This section collects the volume per atom and shear modulus of 7 crystals of space group Pmm2 that contain arsenic. Every value was obtained from PET-OMAD-S calculations carried out in UPET. Whether all of these crystals can be made is not something calculations of this kind can show, and some exist only on paper.

```
crystal,volume per atom (Å³),shear modulus (GPa)
Al5GaAsP5,20.8,41.4
Ga8SbAs6P,23.0,37.5
Al8SbAs6P,23.3,35.7
In8SbAs6P,28.6,24.7
In4SbAs2P,28.9,23.6
Al2In4Sb3As3,29.4,23.5
Ca3SbAs,35.1,11.3
```

In this table the ranking by shear modulus is the exact reverse of the ranking by volume per atom. Separating the table into the 3 crystals that contain aluminium and the rest gives mean values of the shear modulus of 33.5 GPa and 24.3 GPa respectively.